The longitudinal speed of sound and volume per atom of crystals that contain sulfur

The following table summarises calculated longitudinal speed of sound and volume per atom for 11 crystals that contain sulfur, obtained with PET-OMAD-S in UPET.

```
crystal             longitudinal speed of sound (km/s)  volume per atom (Å³)
Cd6Te3Se2S (Pm)                                  3.373                 30.38
Cd2HgTeS2 (P3m1)                                 3.358                 27.80
CdHg2Se2S (Cmc2_1)                               3.167                 27.36
Zn4Te3S (P-43m)                                  3.972                 25.64
ZnCd3S4 (P-4m2)                                  4.368                 23.25
Zn3CdTeS3 (P3m1)                                 4.393                 22.68
LuScS3 (Pnma)                                    4.690                 20.57
HfSF2 (P4/mmm)                                   5.656                 20.39
Sc6As2S (C2/m)                                   5.761                 19.72
RbCu4S3 (P4/mmm)                                 3.752                 17.34
ZnBeS2 (R3m)                                     6.421                 16.67
```

At 30.38 Å³, the volume per atom of Cd6Te3Se2S is largest among these crystals, and at 16.67 Å³, that of ZnBeS2 is smallest. On the whole, the longitudinal speed of sound runs against the volume per atom, with crystals of larger volume per atom mostly showing a lower longitudinal speed of sound. The trend does not hold for every pair. For Zn3CdTeS3 the volume per atom is 22.68 Å³, larger than the 17.34 Å³ of RbCu4S3, but the longitudinal speed of sound of Zn3CdTeS3 is 4.393 km/s, which is higher than the 3.752 km/s found for RbCu4S3. Averaged over the 5 crystals that contain cadmium, the volume per atom is 26.29 Å³, compared with 20.05 Å³ for the others.